**Crystals that contain tin: formation energy, density of states near the Fermi level and volume per atom**

Calculations with PBE in CP2K provided the formation energy, density of states near the Fermi level and volume per atom of 11 crystals that contain tin, which are summarized in the table below.

| crystal | structure | formation energy (eV/atom) | DOS within 0.2 eV of the Fermi level (states/eV per atom) | volume per atom (Å³) |
|---|---|---|---|---|
| GeSn3Pb2 | Imm2 | 0.131 | 0.2 | 36.800 |
| HgSnSe2 | R-3m | −0.245 | 0.4 | 26.228 |
| Sn2TeN | Pmm2 | 0.420 | 0.4 | 24.677 |
| GeSn | P2 | 0.185 | 0.5 | 24.517 |
| Si3Sn2C | P3m1 | 0.679 | 0.2 | 22.016 |
| Hf4Ge3Sn | R3m | −0.445 | 0.4 | 21.562 |
| ZrVSnC | Pmm2 | 0.629 | 0.8 | 19.198 |
| Si5Sn | R32 | 0.529 | 0.4 | 18.001 |
| Ni3SnPbS2 | R-3m | −0.328 | 0.5 | 17.977 |
| Ni3Ag2Sn2 | C2/m | 0.121 | 0.6 | 17.872 |
| Ti2Si3Sn2C3 | R3m | 0.355 | 0.5 | 15.859 |

The formation energy ranges from −0.445 eV/atom for Hf4Ge3Sn to 0.679 eV/atom for Si3Sn2C. The formation energy does not follow the density of states near the Fermi level in any evident way for this set of crystals. The mean formation energy is 0.046 eV/atom for the crystals outside the group of 3 that contain carbon, and 0.554 eV/atom within that group.